The table lists the ionisation energy, minimum direct gap, energy above the bulk and layer spacing of 8 sheets that contain sulfur. All values were calculated with rVV10 in the unnamed code.

| crystal | form | ionisation energy (eV) | minimum direct gap (eV) | energy above the bulk (J/m²) | layer spacing (Å) |
|---|---|---|---|---|---|
| InS | 4 layers | 6.005 | 0.685 | 0.333 | 8.102 |
| Zr2Hf3SeS9 | 2 layers | 6.327 | 0.997 | 0.383 | 5.909 |
| V2Pd3S8 | 3 layers | 6.610 | 1.145 | 0.472 | 6.545 |
| SbS2 | 2 layers | 4.971 | 1.219 | 0.587 | 5.235 |
| PdS2 | 2 layers | 5.361 | 1.234 | 0.507 | 3.804 |
| GaS | 2 layers | 6.026 | 1.642 | 0.320 | 7.753 |
| In2SiS3 | 3 layers | 4.944 | 1.843 | 0.456 | 5.901 |
| SiS2 | 3 layers | 6.613 | 1.864 | 0.389 | 5.840 |

The table shows an inverse link. A higher energy above the bulk mostly comes with a smaller layer spacing. The tendency fails for V2Pd3S8 and SiS2. Of the two, V2Pd3S8 has the higher energy above the bulk, with 0.472 J/m² against 0.389 J/m². But the layer spacing of V2Pd3S8 is larger: 6.545 Å against 5.840 Å. At the top of the range in layer spacing stands InS, with 8.102 Å. At the bottom stands PdS2, with 3.804 Å.